The table below lists the work function and density of states near the Fermi level of 7 sheets that contain selenium. All values were calculated with r2SCAN in VASP. A separate relaxation with PBE+D3(BJ) supplied the crystal structures.

```
crystal            form  work function (eV)  DOS within 0.2 eV of the Fermi level (states/eV per atom)
ZrSnSe2S2      2 layers                6.15                                                       0.12
YNbSe4     single layer                5.91                                                       0.15
TiSn2Se6       2 layers                5.83                                                       0.14
NbSe2          5 layers                5.76                                                       0.84
TaSbSe4        2 layers                5.53                                                       0.27
TaSe2          5 layers                4.79                                                       0.56
VSnSeS3        2 layers                5.90                                                       0.43
```

The work function is largest for ZrSnSe2S2 (6.15 eV). It is smallest for TaSe2 (4.79 eV). Crystals with a larger work function tend to have a lower density of states near the Fermi level. The tendency does not hold for YNbSe4 and TiSn2Se6. Although the work function is larger for YNbSe4, at 5.91 eV compared with 5.83 eV, its density of states near the Fermi level of 0.15 states/eV per atom is higher than the 0.14 states/eV per atom of TiSn2Se6. A mean work function of 5.96 eV holds for the 3 crystals that contain tin. The rest have a mean of 5.50 eV.